The 10 crystals that contain indium in the table come with their volume per atom and density. These are r2SCAN+rVV10 results from the unnamed code. The column for mean atomic mass comes from the formula alone.

| crystal | structure | mean atomic mass (u) | volume per atom (Å³) | density (g/cm³) |
|---|---|---|---|---|
| YSc7In4N12 | I4mm | 42.96 | 12.0 | 5.93 |
| ScInN2 | P4/mmm | 46.95 | 12.0 | 6.52 |
| In2NiF4 | I4/mmm | 52.05 | 16.0 | 5.39 |
| In2CdGeO4 | P-3m1 | 59.83 | 15.0 | 6.63 |
| Co3InN | Pm-3m | 61.13 | 11.1 | 9.18 |
| InGe2SbSe5 | P3m1 | 86.30 | 24.6 | 5.82 |
| In5Sb3P2 | R3m | 100.13 | 30.9 | 5.39 |
| LaInSb | I4_1md | 125.16 | 30.7 | 6.77 |
| InAu2Pd | I-4m2 | 153.79 | 17.2 | 14.86 |
| InAu4 | P-6m2 | 180.54 | 18.3 | 16.40 |

The largest volume per atom in the table belongs to In5Sb3P2, at 30.9 Å³. The smallest belongs to Co3InN, at 11.1 Å³. The mean atomic mass tends to follow the volume per atom. Higher values of one mostly come with higher values of the other. The tendency does not hold for In5Sb3P2 compared with InAu4. In5Sb3P2 has the larger volume per atom, 30.9 Å³ against 18.3 Å³. Its mean atomic mass of 100.13 u is still lower than the 180.54 u of InAu4. Averaged over the 3 crystals that contain antimony, the volume per atom is 28.7 Å³. For the rest it is 14.5 Å³.